Crystals of space group P4/mmm: calculated Debye temperature, Young's modulus, Poisson's ratio and formation energy

In the table, calculated values of the Debye temperature, Young's modulus, Poisson's ratio and formation energy are given for 10 crystals of space group P4/mmm. The calculations were performed with SIESTA 5.4.2 at the LDA level.

| crystal | elastic Debye temperature (K) | Young's modulus (GPa) | Poisson's ratio | formation energy (eV/atom) |
|---|---|---|---|---|
| YAlAs2 | 341.4 | 107.7 | 0.2798 | −0.8079 |
| Li6BrClO2 | 591.9 | 108.0 | 0.1940 | −2.0981 |
| ScAlAs2 | 392.2 | 123.1 | 0.2733 | −0.8129 |
| Al2NiCu | 523.2 | 207.0 | 0.3012 | −0.4866 |
| Al2Co | 600.4 | 212.8 | 0.2482 | −0.4829 |
| FeNi | 545.8 | 304.3 | 0.2941 | −0.0443 |
| NbIr | 381.9 | 330.7 | 0.3215 | −0.5539 |
| YSc2GaN4 | 727.3 | 333.1 | 0.2201 | −1.9040 |
| ScAlN2 | 1033.7 | 453.8 | 0.1864 | −2.0352 |
| RhW | 448.4 | 459.1 | 0.2786 | −0.1986 |

A tendency is observed for the Poisson's ratio to be lower where the Debye temperature is higher. A departure from this tendency is seen for FeNi and ScAlAs2. Although the Debye temperature of FeNi (545.8 K) is higher than that of ScAlAs2 (392.2 K), its Poisson's ratio is higher, at 0.2941 against 0.2733.